This table covers 19 zinc-doped crystals. The change in volume per atom, substitution energy and maximum gap near the Fermi level shown for each were computed with r2SCAN+rVV10, and the runs were done in the unnamed code.

```
crystal     crystal structure                      defect  change in volume (%)  substitution energy (eV)  max. gap near the Fermi level (eV)
CaF2                 fluorite  Zn-doped, cell of 24 atoms                -1.692                       5.6                                 7.0
SiN2                     Pa-3  Zn-doped, cell of 48 atoms                 1.368                       5.6                                 4.6
AlGa3O6                    R3  Zn-doped, cell of 40 atoms                 0.435                       3.2                                 4.0
BN                   P6_3/mmc  Zn-doped, cell of 48 atoms                 3.689                       6.7                                 3.5
ScAlGaInO6                 R3  Zn-doped, cell of 40 atoms                 1.306                       6.2                                 3.5
BaBBiS4                   P-1  Zn-doped, cell of 42 atoms                 0.419                       1.8                                 1.9
SrTiO3                 I4/mcm  Zn-doped, cell of 40 atoms                 0.494                       9.3                                 1.8
GaAlAs2                    Cm  Zn-doped, cell of 36 atoms                -0.138                       1.0                                 1.6
CdSiP2                  I-42d  Zn-doped, cell of 32 atoms                 0.720                       1.9                                 1.6
YGa2N3                   P3m1  Zn-doped, cell of 24 atoms                 0.466                       2.4                                 1.4
CdGeP2                  I-42d  Zn-doped, cell of 32 atoms                -0.084                       1.2                                 1.3
AlAgO2                 Pna2_1  Zn-doped, cell of 32 atoms                 0.649                       6.0                                 1.0
SnS2                   P6_3mc  Zn-doped, cell of 24 atoms                -3.285                       2.2                                 0.8
BaSi2                    Pnma  Zn-doped, cell of 48 atoms                -0.044                       1.3                                 0.8
Al6Ge5                   R-3c  Zn-doped, cell of 44 atoms                -0.218                       0.4                                 0.6
CuInS2                  P-4m2  Zn-doped, cell of 32 atoms                -1.733                      -0.1                                 0.5
GeSb2Te4                  R3m  Zn-doped, cell of 28 atoms                 0.181                      -0.6                                 0.5
Ga6P5N                     Cm  Zn-doped, cell of 36 atoms                -0.259                       0.7                                 0.4
Ge                   P4_32_12  Zn-doped, cell of 48 atoms                 0.075                       1.4                                 0.3
```

If you sort the crystals by substitution energy, the maximum gap near the Fermi level mostly increases along with it, though a few crystals break the pattern. The trend does not hold for Zn-doped AlAgO2 and Zn-doped BaBBiS4. With 6.0 eV against 1.8 eV, Zn-doped AlAgO2 has the higher substitution energy, and still its maximum gap near the Fermi level, at 1.0 eV, is smaller than that of Zn-doped BaBBiS4, at 1.9 eV. The 4 crystals that contain germanium have a mean maximum gap near the Fermi level of 0.7 eV, and the others one of 2.3 eV. The maximum gap near the Fermi level is largest for Zn-doped CaF2, with 7.0 eV, and smallest for Zn-doped Ge, with 0.3 eV.

For the defect energies, the defects are neutral and atoms are exchanged with the pure elements.